# Maximum gap near the Fermi level and defect formation energy for a set of germanium vacancies

The following table gathers 7 germanium vacancies, together with their maximum gap near the Fermi level and defect formation energy as calculated at the PBEsol level in VASP.

```
crystal,crystal structure,defect,max. gap near the Fermi level (eV),defect formation energy (eV)
SiGeSnN4,Pm,"Ge vacancy (site 2 of 2), cell of 27 atoms",0.98,8.0
GeSe,–,"Ge vacancy, sheet, cell of 35 atoms",0.85,0.5
Ge6TeSe5,Cm,"Ge vacancy (site 4 of 4), cell of 35 atoms",0.32,0.7
SiGe2SnO8,Imm2,"Ge vacancy (site 2 of 2), cell of 35 atoms",1.94,11.2
Ge2SeS,–,"Ge vacancy (5-fold site), sheet, cell of 35 atoms",0.98,1.0
GeTe,R3m,"Ge vacancy, −1.5% biaxial strain in the (0001) plane, cell of 31 atoms",0.30,0.5
GeSnO4,Cmmm,"Ge vacancy, cell of 23 atoms",1.39,11.6
```

For the 3 crystals in the table that contain tin, the defect formation energy averages 10.3 eV. The other crystals have a mean defect formation energy of 0.7 eV. Crystals with a higher defect formation energy tend to have a larger maximum gap near the Fermi level as well. You can see an exception in the Ge vacancy in Ge6TeSe5 and the Ge vacancy in GeSe: the Ge vacancy in Ge6TeSe5 has the higher defect formation energy of the two, 0.7 eV compared with 0.5 eV, and still its maximum gap near the Fermi level (0.32 eV) is smaller than that of the Ge vacancy in GeSe (0.85 eV).